Table of effective hole mass and effective electron mass for crystals that contain gallium

The table below lists the effective hole mass and effective electron mass of 10 crystals that contain gallium, all calculated with vdW-DF-cx in SIESTA 5.4.2. Structural relaxation was done separately, with PBEsol, before the properties were calculated. Not all of these crystals are necessarily obtainable in practice, since calculations like these cannot show that, and some exist only on paper.

```
crystal,hole mass (mₑ),electron mass (mₑ)
GaAlSb2 (I-42d),0.11,0.05
Al4GaIn7N12 (P3m1),0.24,0.09
AlGa2In3N6 (P31m),0.27,0.10
AlGa2In3P6 (P31m),0.24,0.14
Y4AlGaIn4N10 (P2/m),0.65,0.17
Ga2O3 (R-3c),1.37,0.22
YSc2GaN4 (C2/m),0.26,0.23
Al3GaS6 (R-3),0.70,0.24
Sr2GaSbO6 (P4/mbm),1.35,0.27
Ga2CoO4 (spinel),3.13,1.92
```

- Among the crystals in the table, Ga2CoO4 has the largest effective electron mass, at 1.92 mₑ, and GaAlSb2 the smallest, at 0.05 mₑ.
- A larger effective electron mass usually goes together with a larger effective hole mass in this table.
- The comparison of YSc2GaN4 with Y4AlGaIn4N10 runs against this pattern. Although YSc2GaN4 has a larger effective electron mass (0.23 mₑ versus 0.17 mₑ), its effective hole mass of 0.26 mₑ is smaller than that of Y4AlGaIn4N10 (0.65 mₑ).
- Another case that runs against the tendency involves Al3GaS6 and Ga2O3. The effective electron mass is larger for Al3GaS6, at 0.24 mₑ, than for Ga2O3, at 0.22 mₑ, whereas the effective hole mass is smaller for Al3GaS6 (0.70 mₑ) than for Ga2O3 (1.37 mₑ).
- The 3 crystals that contain oxygen have a mean effective electron mass of 0.80 mₑ, compared with 0.15 mₑ for the others.